Bulk modulus, elastic constant C44 and volume per atom of crystals that contain iodine

Below are the bulk modulus, elastic constant C44 and volume per atom of 11 crystals that contain iodine. The calculations used PET-OMAD-S as implemented in UPET 0.3.1.

\begin{tabular}{lrrrr}
\hline
crystal & structure & bulk modulus (GPa) & C44 (GPa) & volume per atom (Å³) \\
\hline
Cs3Rb2I3Br2 & I4/mmm & 10.38 & 2.3 & 49.30 \\
RbI & rock salt & 11.00 & 2.7 & 48.52 \\
CsSnI3 & cubic perovskite & 13.76 & 2.7 & 45.83 \\
RbGeI3 & cubic perovskite & 19.71 & 7.7 & 39.24 \\
SrLi4Se2I2 & P4/mmm & 24.43 & 7.9 & 27.33 \\
KSr2AsI2 & P-6m2 & 21.96 & 14.5 & 36.73 \\
CsSr2AsI2 & P-6m2 & 20.98 & 15.4 & 39.25 \\
RbSr2AsI2 & P-6m2 & 21.23 & 15.6 & 37.95 \\
Al2Pt4P3I3 & P3m1 & 76.15 & 24.4 & 20.60 \\
Hf2Si2PI & P4mm & 58.70 & 31.9 & 19.55 \\
Ti2IN & P-6m2 & 128.28 & 56.4 & 14.95 \\
\hline
\end{tabular}

Ti2IN has the highest elastic constant C44 in the table, 56.4 GPa, and Cs3Rb2I3Br2 has the lowest elastic constant C44, 2.3 GPa. The elastic constant C44 and the bulk modulus tend to rise together: a higher elastic constant C44 usually comes with a higher bulk modulus. CsSr2AsI2 and SrLi4Se2I2 run counter to this tendency. The elastic constant C44 of CsSr2AsI2 (15.4 GPa) exceeds that of SrLi4Se2I2 (7.9 GPa), whereas the bulk modulus of CsSr2AsI2 (20.98 GPa) is lower than that of SrLi4Se2I2 (24.43 GPa). The mean elastic constant C44 is 7.1 GPa among the 4 crystals that contain rubidium and 21.9 GPa among the rest. The elastic constant C44 neither rises nor falls all the way along the series KSr2AsI2 14.5 GPa, RbSr2AsI2 15.6 GPa, CsSr2AsI2 15.4 GPa.